Formation energy and density across crystals that contain selenium

For 12 crystals that contain selenium we calculated the formation energy and density with PBEsol in VASP 6.6.1, and the results are gathered in the table below. The mean atomic mass is not a result of the calculations but follows directly from the chemical formula.

| crystal | structure | formation energy (eV/atom) | density (g/cm³) | mean atomic mass (u) |
|---|---|---|---|---|
| Ga4In4TeSe6S | Amm2 | -0.444 | 5.743 | 85.73 |
| HfTiSe4 | Cmmm | -1.071 | 6.357 | 90.37 |
| PdTeSe | P2_13 | -0.323 | 8.086 | 104.33 |
| Zn4SnTe4Se | R3m | -0.209 | 6.416 | 96.96 |
| Tl2SnSe3 | P-1 | -0.338 | 7.202 | 127.40 |
| Bi4Se3 | R-3m | -0.267 | 8.597 | 153.26 |
| Mg4PbTe4Se | R3m | -0.728 | 4.379 | 89.38 |
| Mg2Ge2Te3Se2S | Cm | -0.394 | 5.031 | 76.67 |
| GaCuTeSe | P3m1 | -0.278 | 5.850 | 84.96 |
| Ge3PbTe2Se2 | C2/m | -0.205 | 6.851 | 104.78 |
| Mg3Zn3Se4O2 | R32 | -0.936 | 4.399 | 51.41 |
| LiAgSe | P4/mmm | -0.391 | 4.669 | 64.59 |

Looking at the density, the values span from 4.379 g/cm³ for Mg4PbTe4Se to 8.597 g/cm³ for Bi4Se3. Sorting the table by mean atomic mass shows the density mostly rising with it, so crystals with a higher mean atomic mass usually have a higher density. One exception to this is Mg4PbTe4Se, which has a higher mean atomic mass than Mg2Ge2Te3Se2S (89.38 u against 76.67 u), yet its density of 4.379 g/cm³ is lower than the 5.031 g/cm³ of Mg2Ge2Te3Se2S. The atoms of Mg4PbTe4Se weigh more on average than those of Mg2Ge2Te3Se2S, yet Mg4PbTe4Se is less dense. This is because each atom occupies 33.89 Å³, against 25.30 Å³ in Mg2Ge2Te3Se2S, and density is mean atomic mass over volume per atom. A similar mean atomic mass does not guarantee a similar density, as HfTiSe4 and Mg4PbTe4Se show. Their mean atomic mass values are 90.37 u and 89.38 u, but their density values are 6.357 g/cm³ and 4.379 g/cm³. Taken as a group, the 3 crystals that contain magnesium have a mean density of 4.603 g/cm³, the others one of 6.641 g/cm³.

It should be kept in mind that some of these crystals exist only on paper, and calculations like these cannot show whether they can be made.